Calculations with VASP 6.6.1 at the PBE level yielded the mean nearest-neighbour distance, basal-plane product of resistivity and mean free path and Drude plasma energy reported below for 12 crystals of two elements. The mean atomic mass is not a calculated result but follows directly from the chemical formula.

```
crystal  structure  mean atomic mass (u)  mean nearest-neighbour distance (Å)  basal-plane product of resistivity and mean free path (×10⁻¹⁶ Ω m²)  Drude plasma energy (eV)
AlCo     NiAs type                    43                                 2.49                                                                10.83                       5.3
LiAg        P4/mmm                    57                                 2.75                                                                10.04                       7.4
RhRu3         R-3m                   102                                 2.68                                                                 3.77                       8.8
TaC2        P6/mmm                    68                                 2.05                                                                 4.68                       9.8
FeNi          P3m1                    57                                 2.50                                                                 6.49                       5.5
CdAg          R-3m                   110                                 2.93                                                                 9.26                       9.0
WN         WC type                    99                                 2.21                                                                 5.44                       8.3
FeSb     NiAs type                    89                                 2.57                                                                 9.39                       4.7
Al3Mo2      I4/mmm                    55                                 2.65                                                                11.79                       4.2
MoC        WC type                    54                                 2.20                                                                15.55                       4.2
VAs      NiAs type                    63                                 2.50                                                                16.92                       2.7
TaPd        P4/nmm                   144                                 2.72                                                                 9.97                       4.8
```

Among the crystals in the table, VAs has the largest basal-plane product of resistivity and mean free path (16.92 ×10⁻¹⁶ Ω m²), whereas RhRu3 has the smallest (3.77 ×10⁻¹⁶ Ω m²). In general, a larger basal-plane product of resistivity and mean free path goes along with a lower Drude plasma energy in this set. For AlCo and FeSb the tendency does not hold. With 10.83 ×10⁻¹⁶ Ω m², the basal-plane product of resistivity and mean free path of AlCo is larger than the 9.39 ×10⁻¹⁶ Ω m² of FeSb, yet its Drude plasma energy, 5.3 eV, is higher than 4.7 eV. The basal-plane product of resistivity and mean free path of CdAg (9.26 ×10⁻¹⁶ Ω m²) is close to that of FeSb (9.39 ×10⁻¹⁶ Ω m²), yet the two differ markedly in Drude plasma energy, with 9.0 eV against 4.7 eV.